**Table of shear modulus, mean nearest-neighbour distance and minimum optical phonon frequency for crystals of space group P2**

Calculations with PET-MAD-S 1.6+D3(BJ) in UPET gave the shear modulus, mean nearest-neighbour distance and minimum optical phonon frequency of 7 crystals of space group P2, which are collected in this table.

\begin{tabular}{lrrr}
\hline
crystal & shear modulus (GPa) & mean nearest-neighbour distance (Å) & min. optical phonon at Γ (cm⁻¹) \\
\hline
ZrHfBr8 & 8 & 2.5395 & 35 \\
HfTiBr8 & 8 & 2.4708 & 34 \\
HfSnI8 & 8 & 2.7772 & 30 \\
ZrHfI8 & 8 & 2.7695 & 29 \\
HfTiCl8 & 8 & 2.3146 & 44 \\
HfTiI8 & 8 & 2.7065 & 29 \\
GaCuW2O8 & 51 & 1.8750 & 91 \\
\hline
\end{tabular}

No crystal in the table had a mean nearest-neighbour distance above that of HfSnI8, which was 2.7772 Å, or below that of GaCuW2O8, which was 1.8750 Å. Where the minimum optical phonon frequency was higher, the mean nearest-neighbour distance was usually smaller. One counterexample was HfSnI8, whose minimum optical phonon frequency of 30 cm⁻¹ was higher than that of HfTiI8, at 29 cm⁻¹. Its mean nearest-neighbour distance, 2.7772 Å, was nevertheless larger than the 2.7065 Å found for HfTiI8. The mean nearest-neighbour distance increased at every step down the group in the series HfTiCl8 2.3146 Å, HfTiBr8 2.4708 Å, HfTiI8 2.7065 Å.